## Crystals of three elements compared by minimum optical phonon frequency, elastic constant C12 and Young's modulus

Calculations with r2SCAN in the unnamed code give the minimum optical phonon frequency, elastic constant C12 and Young's modulus shown here. The set holds 16 crystals of three elements.

```
crystal                    min. optical phonon at Γ (cm⁻¹)  C12 (GPa)  Young's modulus (GPa)
AlGaO3 (R3c)                                           196      177.1                  336.6
Ti3NbN4 (Pm-3m)                                        195      111.3                  505.4
Ta2WN3 (R32)                                           165      209.2                  546.0
Co4SiGe3 (R3)                                          156      130.1                  244.5
TaMoC2 (P-6m2)                                         152      216.9                  479.0
TaVN (P3m1)                                            151      127.3                  340.7
Ti2NbAl5 (P4/mmm)                                      139      110.8                  209.5
Ta2NbC3 (I4/mmm)                                       137      239.9                  574.2
PtRhIr2 (I4/mmm)                                       130      225.5                  436.8
LaClO (P4/nmm)                                         115       51.9                   96.4
Mn4Co3Pt (P4/mmm)                                       90      138.8                  262.9
TiGa2Ag (P-6m2)                                         78       65.9                  145.8
BaHfZn2 (P4/mmm)                                        64       44.7                   79.1
AlCuAg2 (P3m1)                                          57       96.3                   96.8
Ag2AuSn (P-6m2)                                         40       80.9                   23.7
CaNbO3 (cubic perovskite)                              -86       97.3                  187.5
```

Crystals with a higher Young's modulus mostly have a higher minimum optical phonon frequency as well. The trend is not strict. Not every crystal fits. Ta2NbC3 has a higher Young's modulus than AlGaO3 (574.2 GPa against 336.6 GPa), but a lower minimum optical phonon frequency (137 cm⁻¹ against 196 cm⁻¹). A mean minimum optical phonon frequency of 170 cm⁻¹ holds for the 3 crystals that contain nitrogen. The remaining crystals average 98 cm⁻¹.

Some entries in the table are negative. These are imaginary frequencies, written with a minus sign. They tell us that the structure is unstable as given.